Exercise: Fermi velocity, Drude plasma energy and density of states near the Fermi level for crystals of the CsCl type

The Fermi velocity, Drude plasma energy and density of states near the Fermi level of 7 crystals of the CsCl type were calculated with WC. The program was FLEUR. The results are in the table. The structures used here come from an earlier relaxation with PBEsol. Note the mean atomic mass column. It is taken from the formula, not from the calculations.

\begin{tabular}{lrrrr}
\hline
crystal & mean Fermi velocity (×10⁵ m/s) & mean atomic mass (u) & Drude plasma energy (eV) & DOS within 0.2 eV of the Fermi level (states/eV per atom) \\
\hline
TiRu & 7.36 & 74.5 & 5.0 & 0.3 \\
YAu & 6.04 & 142.9 & 5.4 & 0.6 \\
GaRu & 4.80 & 85.4 & 7.5 & 0.9 \\
AlRu & 5.69 & 64.0 & 7.8 & 0.8 \\
MgAg & 12.86 & 66.1 & 8.5 & 0.3 \\
CdAg & 14.61 & 110.1 & 9.2 & 0.2 \\
ZnAu & 15.24 & 131.2 & 9.5 & 0.2 \\
\hline
\end{tabular}

There is a trend. A higher Fermi velocity tends to go with a higher Drude plasma energy. Compare TiRu and GaRu. The Fermi velocity is higher for TiRu, 7.36 ×10⁵ m/s against 4.80 ×10⁵ m/s. Still, the Drude plasma energy of TiRu is lower, 5.0 eV against 7.5 eV. Of all the crystals, ZnAu has the highest Drude plasma energy. It is 9.5 eV. At the other end stands TiRu, with 5.0 eV.